# Films with (11-20) faces: calculated work function and mean nearest-neighbour distance

Here are the work function and mean nearest-neighbour distance I calculated for 8 films with (11-20) faces, using PBEsol as implemented in GPAW 26.7.0.

| crystal | crystal structure | film | work function (eV) | mean nearest-neighbour distance (Å) |
|---|---|---|---|---|
| ZnGeAs2(11-20) | R3m | 6.0 Å | 5.14 | 2.40 |
| LiRh(11-20) | WC type | 3.9 Å | 3.57 | 2.56 |
| AlCu(11-20) | WC type | 6.9 Å | 4.23 | 2.48 |
| Co2AsI(11-20) | P-6m2 | 7.2 Å | 4.48 | 2.37 |
| LiIr(11-20) | WC type | 5.3 Å | 3.99 | 2.53 |
| Si2Ge5C(11-20) | P3m1 | 5.7 Å | 4.72 | 2.24 |
| Ca2Y2As2C(11-20) | P-6m2 | 10.4 Å | 3.25 | 2.59 |
| Zr(11-20) | hcp | 4.8 Å | 3.35 | 3.00 |

No crystal in the table has a mean nearest-neighbour distance above that of Zr(11-20), which is 3.00 Å, or below that of Si2Ge5C(11-20), which is 2.24 Å. The mean nearest-neighbour distance and the work function broadly run against each other here, so that a larger mean nearest-neighbour distance usually comes with a smaller work function. Not every pair fits, though. ZnGeAs2(11-20) has a mean nearest-neighbour distance of 2.40 Å and Co2AsI(11-20) one of 2.37 Å, so ZnGeAs2(11-20) is the one with the larger mean nearest-neighbour distance, and still its work function of 5.14 eV is larger than the 4.48 eV of Co2AsI(11-20).